Computed distance to the site's neighbours and change in volume per atom for point defects in crystals that contain mercury

The table below lists the distance to the site's neighbours and change in volume per atom of 10 point defects in crystals that contain mercury, which I calculated with PET-MAD-S 1.6 in UPET 0.3.1.

```
crystal	crystal structure	defect	mean distance to neighbours (Å)	change in volume (%)
Zn4HgS5	R3m	6.67% Cl	2.596	1.160
Ga2HgTe4	I-4	Ge-doped, cell of 35 atoms	2.639	0.382
HgP4	P2_1/c	S-doped, cell of 30 atoms	2.154	0.380
LaHg	P4/mmm	6.25% Cd, +3% biaxial strain in the (001) plane	3.602	0.085
HgTe	zinc blende	Cl-doped, cell of 32 atoms	3.049	-0.006
BaHg	CsCl type	Cd-doped, cell of 32 atoms	3.648	-0.017
Zn4Hg2Te3Se3	P3m1	Sb-doped, cell of 36 atoms	2.586	-0.340
InHg	R-3m	4% Si, +2.4% biaxial strain in the (0001) plane	2.837	-0.854
Ag3Hg	Cu3Au type	Al-doped, cell of 32 atoms	2.892	-1.006
CuHg3S4	Pmm2	8.33% Ga	2.316	-1.340
```

I obtain the largest change in volume per atom for Zn4HgS5 with 6.67% Cl, with 1.160 %, and the smallest for CuHg3S4 with 8.33% Ga, with -1.340 %. The change in volume per atom and the distance to the site's neighbours do not appear to be related in any clear way here.